This table gives the formation energy, mean nearest-neighbour distance and density of states near the Fermi level of 9 crystals of space group P4/mmm that contain silver, as obtained from PBEsol calculations carried out in GPAW. The mean atomic mass is given for reference. It depends only on the formula and was not computed.

| crystal | mean atomic mass (u) | formation energy (eV/atom) | mean nearest-neighbour distance (Å) | DOS within 0.2 eV of the Fermi level (states/eV per atom) |
|---|---|---|---|---|
| AgRh3 | 104.2 | 0.132 | 2.661 | 1.029 |
| InAgPt6 | 174.1 | -0.163 | 2.799 | 0.880 |
| Mn3Al5Ag2 | 51.5 | -0.164 | 2.631 | 0.447 |
| Al3Cu2Ag | 52.7 | -0.121 | 2.618 | 0.341 |
| Al2CoAg | 55.2 | -0.349 | 2.545 | 0.340 |
| InAg | 111.3 | 0.000 | 3.012 | 0.331 |
| MgAg5P | 84.9 | -0.017 | 2.658 | 0.326 |
| ZnAg | 86.6 | -0.064 | 2.699 | 0.242 |
| Cs2GaAgCl6 | 65.6 | -1.395 | 2.662 | 0.111 |

The largest mean nearest-neighbour distance in the table belongs to InAg, with 3.012 Å, and the smallest mean nearest-neighbour distance to Al2CoAg, with 2.545 Å. Looking down the table, one sees that the mean atomic mass mostly follows the mean nearest-neighbour distance: crystals with a larger mean nearest-neighbour distance usually have a higher mean atomic mass. The trend does not hold for Mn3Al5Ag2 and Al2CoAg. Although Mn3Al5Ag2 has the larger mean nearest-neighbour distance of the two (2.631 Å against 2.545 Å), its mean atomic mass is lower than that of Al2CoAg (51.5 u against 55.2 u).